I calculated the maximum zone-centre phonon frequency without LO shift and mean nearest-neighbour distance of 20 crystals of space group Cmmm with PBE, using VASP 6.6.1, and collected the results in the following table.

```
crystal   max. phonon at Γ, no LO shift (cm⁻¹)  mean nearest-neighbour distance (Å)
Cs3RbCl4                                139.82                                3.565
Ba2Br2O                                 348.69                                2.957
Na6BrCl5                                190.81                                2.838
NbMo                                    240.47                                2.780
ZrSi                                    317.71                                2.745
TiMo3                                   248.07                                2.717
AlMo                                    351.08                                2.702
NbWSi4                                  388.52                                2.662
MgZnBr4                                 286.86                                2.600
ZrVSi2                                  364.66                                2.557
ZrTiN                                   567.24                                2.159
SnTeO4                                  628.89                                2.121
HfPbO4                                  679.89                                2.113
MgCdF4                                  469.64                                2.061
MnNiF4                                  423.36                                2.054
ScNbO4                                  773.01                                2.008
MgSb2O6                                 749.12                                1.982
MnPbO4                                  637.61                                1.962
VGeO4                                   761.74                                1.916
HfSiO4                                  831.67                                1.862
```

Of all the crystals in the table, Cs3RbCl4 had the largest mean nearest-neighbour distance (3.565 Å), and HfSiO4 had the smallest mean nearest-neighbour distance (1.862 Å). When the crystals were compared, those with a higher maximum zone-centre phonon frequency without LO shift mostly had a smaller mean nearest-neighbour distance. This did not hold for Ba2Br2O and TiMo3. The maximum zone-centre phonon frequency without LO shift of Ba2Br2O was higher, 348.69 cm⁻¹ against 248.07 cm⁻¹, yet its mean nearest-neighbour distance was larger, 2.957 Å against 2.717 Å.